For 11 crystals of space group P-3m1, we compute the band gaps with HSE06@PBE, using GPAW, and collect the results in the table below. We first relax all structures with rVV10 and then carry out the calculations on them. We do not calculate the mean atomic mass. We take it from the formula of each crystal.

| crystal | band gap (eV) | mean atomic mass (u) |
|---|---|---|
| Ga2Ge2O5 | 1.52 | 41 |
| Y2Ge2O5 | 1.55 | 45 |
| CdGe2Cl6 | 3.52 | 52 |
| Lu2Ge2O5 | 1.63 | 64 |
| CdGe2Br6 | 3.00 | 82 |
| Y2Ge2Te5 | 1.40 | 107 |
| CdGe2I6 | 2.54 | 113 |
| W2TeSe3 | 1.09 | 122 |
| WTeSe | 1.07 | 130 |
| WMoTe4 | 1.11 | 132 |
| GeBi4Te7 | 0.68 | 150 |

Most crystals follow one pattern here: the larger the band gap, the lower the mean atomic mass. Compared with Ga2Ge2O5, CdGe2Br6 goes against the trend. It has a larger band gap, 3.00 eV instead of 1.52 eV, and still its mean atomic mass of 82 u is higher than the 41 u of Ga2Ge2O5. We find a further exception in CdGe2I6 and Y2Ge2O5. Although CdGe2I6 has the larger band gap (2.54 eV for CdGe2I6, 1.55 eV for Y2Ge2O5), its mean atomic mass of 113 u is higher than the 45 u of Y2Ge2O5.